### Computed density of states near the Fermi level and Fermi velocity, crystals that contain hafnium

The table gives density of states near the Fermi level and Fermi velocity for 9 crystals that contain hafnium, calculated with PBE in Quantum ESPRESSO. The mean atomic mass comes from the formula, not from the calculations.

| crystal | structure | mean atomic mass (u) | DOS within 0.2 eV of the Fermi level (states/eV per atom) | mean Fermi velocity (×10⁵ m/s) |
|---|---|---|---|---|
| YHf2Nb | Pmm2 | 135 | 1.014 | 2.69 |
| Hf2PN | R-3m | 100 | 0.222 | 4.45 |
| HfRh3 | Cu3Au type | 122 | 0.901 | 4.22 |
| Hf2NCl | P-6m2 | 102 | 0.311 | 4.27 |
| ZrHfCO | P3m1 | 74 | 0.247 | 3.80 |
| Zr3Hf | Pmmm | 113 | 1.531 | 3.67 |
| HfPb | CsCl type | 193 | 1.304 | 3.26 |
| HfTiBN | R3m | 63 | 0.224 | 4.18 |
| Hf2SN | Pmm2 | 101 | 0.488 | 3.59 |

The lowest density of states near the Fermi level is that of Hf2PN, 0.222 states/eV per atom. The highest is that of Zr3Hf, 1.531 states/eV per atom. On the whole, the mean atomic mass is higher where the density of states near the Fermi level is higher. One exception: Zr3Hf has a higher density of states near the Fermi level than YHf2Nb, 1.531 states/eV per atom against 1.014 states/eV per atom, but a lower mean atomic mass, 113 u against 135 u. Mean density of states near the Fermi level: 0.311 states/eV per atom for the 4 crystals that contain nitrogen, 0.999 states/eV per atom for the rest.